### Defect formation energy, maximum shift of a host atom and outward shift of the neighbours of silicon vacancies from calculation

All values of defect formation energy, maximum shift of a host atom and outward shift of the neighbours in the table refer to 18 silicon vacancies and were computed with UPET 0.3.1 at the PET-OMat-S level.

```
crystal     crystal structure                                                                 defect  defect formation energy (eV)  max. shift of a host atom (Å)  mean outward shift of neighbours (Å)
SiO2                 P4_2/mnm  Si vacancy, −3.6% biaxial strain in the (001) plane, cell of 23 atoms                         13.69                           0.13                                 0.093
Si3Ge3N8                   Pm                             Si vacancy (site 2 of 3), cell of 27 atoms                         11.10                           0.25                                 0.107
Si7SnC8                    Cm                             Si vacancy (site 1 of 7), cell of 31 atoms                          7.49                           0.27                                 0.149
Si                       Cmcm                             Si vacancy (site 2 of 3), cell of 35 atoms                          3.67                           0.22                                -0.174
HfPtSi           half-Heusler                                           Si vacancy, cell of 23 atoms                          3.31                           0.07                                 0.069
Si5Sn3                  P-43m                            Si vacancy (next to 4 Si), cell of 31 atoms                          3.19                           0.36                                -0.359
Si11Ge3                    Cm                            Si vacancy (site 9 of 11), cell of 55 atoms                          3.12                           0.37                                -0.301
NbW2MoSi8                P2/m              Si vacancy (next to 2 Mo, 5 Si and 3 W), cell of 23 atoms                          2.72                           0.12                                -0.027
SiGe3                    C2/m  Si vacancy, +0.8% biaxial strain in the (100) plane, cell of 31 atoms                          2.54                           0.33                                -0.299
ZrTi3Si4               Cmc2_1                             Si vacancy (site 2 of 3), cell of 31 atoms                          2.52                           0.08                                -0.008
SiGe5                   I-4m2                                           Si vacancy, cell of 29 atoms                          2.46                           0.28                                -0.271
WMoSi4                   Cmmm              Si vacancy (next to 3 Mo, 5 Si and 2 W), cell of 47 atoms                          2.01                           0.13                                -0.016
Ta5Si3               P6_3/mcm                                           Si vacancy, cell of 31 atoms                          1.94                           0.10                                -0.028
Si3Ge                     R-3                                           Si vacancy, cell of 31 atoms                          1.83                           1.12                                -0.395
WSi2                   I4/mmm  Si vacancy, −3.6% biaxial strain in the (001) plane, cell of 26 atoms                          0.94                           0.11                                -0.012
Sr3CaSi8                  R32                             Si vacancy (site 2 of 2), cell of 23 atoms                          0.69                           0.33                                -0.082
Ti3MoSi8                 Imm2             Si vacancy (next to 2 Mo, 4 Si and 2 Ti), cell of 35 atoms                          0.66                           0.15                                -0.025
Zr2TiPtSi4                 Pm       Si vacancy (next to 2 Pt, 2 Si, 2 Ti and 3 Zr), cell of 31 atoms                          0.66                           0.14                                -0.044
```

In general, a larger maximum shift of a host atom goes along with a smaller outward shift of the neighbours in this set. For the Si vacancy in Si7SnC8 and the Si vacancy in Ta5Si3 the tendency does not hold. With 0.27 Å, the maximum shift of a host atom of the Si vacancy in Si7SnC8 is larger than the 0.10 Å of the Si vacancy in Ta5Si3, yet its outward shift of the neighbours, 0.149 Å, is larger than -0.028 Å. Another case of this kind is the Si vacancy in Si3Ge3N8, whose maximum shift of a host atom of 0.25 Å exceeds the 0.12 Å of the Si vacancy in NbW2MoSi8, yet whose outward shift of the neighbours of 0.107 Å is larger than the corresponding -0.027 Å. Energies of the neutral defects are given relative to the pure elements, with which the atoms are exchanged.